### Crystals of space group R-3m: Young's modulus, elastic constant C12 and transverse speed of sound

The calculations used MACE-MPA-0 in MACE and cover 8 crystals of space group R-3m. For each, the table gives the Young's modulus, elastic constant C12 and transverse speed of sound.

| crystal | Young's modulus (GPa) | C12 (GPa) | transverse speed of sound (km/s) |
|---|---|---|---|
| Hf5B4C | 251.90 | 107 | 3.0 |
| TaNbCo4 | 205.77 | 189 | 2.6 |
| Mg2ZnCdO4 | 176.63 | 97 | 3.5 |
| Ga4C3 | 162.55 | 127 | 3.2 |
| Cr4MoN5 | 137.92 | 124 | 2.7 |
| GaAuO2 | 129.25 | 80 | 2.2 |
| InAuO2 | 100.20 | 67 | 2.0 |
| CsIBr2 | 10.15 | 11 | 1.0 |

In most cases, the crystals with the higher transverse speed of sound also have the higher Young's modulus. A departure from this pattern appears for Mg2ZnCdO4 and Hf5B4C. The transverse speed of sound is higher for Mg2ZnCdO4 (3.5 km/s) than for Hf5B4C (3.0 km/s), yet the Young's modulus is lower for Mg2ZnCdO4 (176.63 GPa) than for Hf5B4C (251.90 GPa). The highest transverse speed of sound in the table belongs to Mg2ZnCdO4, at 3.5 km/s, and the lowest transverse speed of sound to CsIBr2, at 1.0 km/s.